Table of surface energy and band gap for films that contain lithium

Table below has 15 films that contain lithium. Columns: surface energy and band gap. All values calculated with r2SCAN in the unnamed code.

```
crystal,crystal structure,film,surface energy (J/m²),band gap (eV)
LiTiO2(11-20),R-3m,7.2 Å,1.716,0.0
Li2Mg(100),Cmcm,9.8 Å,0.610,0.0
Li2GaAu(110),F-43m,6.5 Å,0.927,0.0
CaLi2(10-10),P6_3/mmc,10.6 Å,0.534,0.0
LiGaAu(110),half-Heusler,14.9 Å,0.681,0.0
Na2LiRh3O6(010),C2/m,4.7 Å,2.076,0.0
LiAg(110),CsCl type,8.9 Å,0.678,0.0
Li7Sn2(100),Cmmm,9.7 Å,0.547,0.0
LiCoF4(010),P2_1/c,9.6 Å,0.555,0.9
Li2SnN2(11-20),P-3m1,9.8 Å,1.586,1.1
Li3SbO4(100),I4/mmm,10.4 Å,0.730,2.4
LiH(110),rock salt,14.2 Å,0.786,3.6
CaLi2SiO4(100),I-42m,12.6 Å,1.181,4.4
Li2SnF6(10-10),P-31m,8.7 Å,0.371,6.5
LiF(110),rock salt,21.3 Å,0.935,7.0
```

Largest value of surface energy is for Na2LiRh3O6(010) (2.076 J/m²). Smallest is for Li2SnF6(10-10) (0.371 J/m²). Checked surface energy against band gap. No clear relation in this set.

The 4 crystals that contain oxygen average 1.426 J/m² in surface energy. The others average 0.746 J/m². Li2GaAu(110) and LiF(110) barely differ in surface energy (0.927 J/m², 0.935 J/m²). In band gap they are well apart (0.0 eV, 7.0 eV).